This section reports ionisation energy and electron affinity of 14 films with (010) faces, computed with PBE in SIESTA 5.4.2. The calculations were performed on structures previously relaxed with r2SCAN.

\begin{tabular}{lrrrr}
\hline
crystal & crystal structure & film & ionisation energy (eV) & electron affinity (eV) \\
\hline
HfSnO4(010) & P2\_1/c & 4.8 Å & 7.570 & 5.165 \\
AlIn2SbAs2(010) & Imm2 & 6.4 Å & 4.535 & 4.489 \\
Ca2PbO4(010) & Pbam & 9.7 Å & 4.840 & 3.139 \\
BaSe2(010) & C2/c & 4.8 Å & 5.189 & 3.893 \\
IrAs2(010) & P2\_1/c & 12.2 Å & 4.903 & 4.875 \\
Sc2InN3(010) & Immm & 6.9 Å & 3.789 & 2.632 \\
Ba2TaBiO6(010) & C2/m & 9.1 Å & 4.059 & 3.096 \\
SiSn(010) & Imm2 & 7.4 Å, H-capped & 4.685 & 3.595 \\
BaSnS2(010) & P2\_1/c & 6.2 Å & 3.676 & 1.531 \\
AlBN2(010) & Cm & 6.7 Å & 4.969 & 2.881 \\
HfSiO4(010) & Cmmm & 9.8 Å & 6.670 & 5.576 \\
AlGaIn4As6(010) & Cm & 6.3 Å & 4.808 & 4.245 \\
YSc2In2N5(010) & Imm2 & 4.6 Å & 3.711 & 2.596 \\
InCuSeS(010) & Cc & 4.0 Å & 5.317 & 3.677 \\
\hline
\end{tabular}

HfSnO4(010) has the highest ionisation energy in this set (7.570 eV). The lowest value is that of BaSnS2(010) (3.676 eV). There is a tendency for the electron affinity to be larger in crystals whose ionisation energy is higher, with some exceptions. AlBN2(010) and AlIn2SbAs2(010) do not follow this tendency. AlBN2(010) has the higher ionisation energy (4.969 eV against 4.535 eV), but its electron affinity (2.881 eV) is smaller than that of AlIn2SbAs2(010) (4.489 eV). One more exception is given by InCuSeS(010) and IrAs2(010). Although the ionisation energy of InCuSeS(010) is higher (5.317 eV compared with 4.903 eV), the electron affinity of InCuSeS(010) is smaller (3.677 eV compared with 4.875 eV). The mean ionisation energy is 5.785 eV over the 4 crystals that contain oxygen and 4.558 eV over all other entries.